### Calculated outward shift of the neighbours, maximum shift of a host atom and density of states near the Fermi level: tin vacancies

Let me start with what is in the table: 8 tin vacancies and their outward shift of the neighbours, maximum shift of a host atom and density of states near the Fermi level, each value from a VASP calculation with PBE.

```json
[
  {"crystal": "Si3Sn", "crystal structure": "P-6m2", "defect": "Sn vacancy, cell of 31 atoms", "mean outward shift of neighbours (Å)": -0.8, "max. shift of a host atom (Å)": 2.83, "DOS within 0.4 eV of the Fermi level (states/eV per atom)": 0.17},
  {"crystal": "SiGe2Sn", "crystal structure": "R3m", "defect": "Sn vacancy, cell of 27 atoms", "mean outward shift of neighbours (Å)": -0.5, "max. shift of a host atom (Å)": 0.67, "DOS within 0.4 eV of the Fermi level (states/eV per atom)": 0.25},
  {"crystal": "GeSn", "crystal structure": "P3m1", "defect": "Sn vacancy (next to 4 Ge), cell of 31 atoms", "mean outward shift of neighbours (Å)": -0.7, "max. shift of a host atom (Å)": 2.35, "DOS within 0.4 eV of the Fermi level (states/eV per atom)": 0.28},
  {"crystal": "KAu4Sn2", "crystal structure": "I4/mcm", "defect": "Sn vacancy, cell of 27 atoms", "mean outward shift of neighbours (Å)": 0.0, "max. shift of a host atom (Å)": 0.26, "DOS within 0.4 eV of the Fermi level (states/eV per atom)": 0.34},
  {"crystal": "MgCuSn", "crystal structure": "half-Heusler", "defect": "Sn vacancy, cell of 23 atoms", "mean outward shift of neighbours (Å)": 0.1, "max. shift of a host atom (Å)": 0.12, "DOS within 0.4 eV of the Fermi level (states/eV per atom)": 0.37},
  {"crystal": "TaSi3SnC3", "crystal structure": "Pmm2", "defect": "Sn vacancy, cell of 31 atoms", "mean outward shift of neighbours (Å)": 0.0, "max. shift of a host atom (Å)": 0.16, "DOS within 0.4 eV of the Fermi level (states/eV per atom)": 0.38},
  {"crystal": "Mg6HgSn", "crystal structure": "P4/mmm", "defect": "Sn vacancy, cell of 31 atoms", "mean outward shift of neighbours (Å)": 0.0, "max. shift of a host atom (Å)": 0.04, "DOS within 0.4 eV of the Fermi level (states/eV per atom)": 0.40},
  {"crystal": "GaPt6Sn", "crystal structure": "P4/mmm", "defect": "Sn vacancy, cell of 31 atoms", "mean outward shift of neighbours (Å)": -0.1, "max. shift of a host atom (Å)": 0.06, "DOS within 0.4 eV of the Fermi level (states/eV per atom)": 0.64}
]
```

Most of the time, the crystal with the larger maximum shift of a host atom is the one with the lower density of states near the Fermi level. Take the Sn vacancy in GeSn and the Sn vacancy in SiGe2Sn, though. The maximum shift of a host atom of the Sn vacancy in GeSn is larger, 2.35 Å to 0.67 Å, but its density of states near the Fermi level, at 0.28 states/eV per atom, is higher than the 0.25 states/eV per atom of the Sn vacancy in SiGe2Sn.